## Calculated minimum direct gap and minimum optical phonon frequency of crystals that contain scandium

So far I have finished 12 crystals that contain scandium. The table shows their minimum direct gap and minimum optical phonon frequency, all calculated with LDA in VASP.

| crystal | minimum direct gap (eV) | min. optical phonon at Γ (cm⁻¹) |
|---|---|---|
| ScAlO3 (R3c) | 4.84 | 247.48 |
| YScO3 (P3m1) | 4.07 | 165.54 |
| Sc3AlO6 (R-3) | 4.22 | 162.12 |
| LuScO3 (P3m1) | 4.27 | 156.41 |
| KScO2 (R-3m) | 3.98 | 135.16 |
| Sc2InN3 (I4/mmm) | 0.38 | 134.47 |
| ScZnAlO4 (R3m) | 3.33 | 109.38 |
| ScTlO2 (R-3m) | 1.07 | 34.66 |
| ScInCu2O4 (P2/m) | 1.58 | 28.64 |
| La2ScGaO6 (P4/mmm) | 2.81 | -122.42 |
| YScGaN3 (Imm2) | 1.49 | -172.99 |
| ScTaSn2O6 (P4/mmm) | 1.51 | -202.40 |

On the whole, a higher minimum optical phonon frequency is mostly found in the crystals whose minimum direct gap is larger. I note an exception in La2ScGaO6 compared with Sc2InN3: its minimum direct gap is larger (2.81 eV versus 0.38 eV), while its minimum optical phonon frequency is lower (-122.42 cm⁻¹ versus 134.47 cm⁻¹). I see a further case with LuScO3 and YScO3: LuScO3 has the larger minimum direct gap (4.27 eV, compared with 4.07 eV for YScO3), but its minimum optical phonon frequency is lower, at 156.41 cm⁻¹ against 165.54 cm⁻¹. I split the table: the mean minimum direct gap is 4.13 eV for the 3 crystals that contain aluminium and 2.35 eV for the remaining ones. Where a frequency in the phonon table is negative, it is really an imaginary frequency, and I read it as a sign that the structure is not stable in this form.